Summary of bulk modulus and band gap in crystals that contain sulfur

The table lists the bulk modulus and band gap of 6 crystals that contain sulfur, calculated with PBE in Quantum ESPRESSO. No calculation is needed for the mean atomic mass, which the formula fixes.

| crystal | mean atomic mass (u) | bulk modulus (GPa) | band gap (eV) |
|---|---|---|---|
| V2SiS2N2 (P-6m2) | 31.7 | 184.6 | 0.000 |
| YS (rock salt) | 60.5 | 94.6 | 0.000 |
| LaS (rock salt) | 85.5 | 80.1 | 0.000 |
| ZnAlInS4 (R3m) | 47.9 | 74.0 | 1.287 |
| MgCdSeS (Pmm2) | 61.9 | 49.5 | 1.553 |
| Sr3Se2S (P-6m2) | 75.5 | 42.1 | 2.227 |

Broadly, a larger band gap goes with a lower bulk modulus in this set.

These results say nothing about whether each crystal can be made, and some are known only on paper.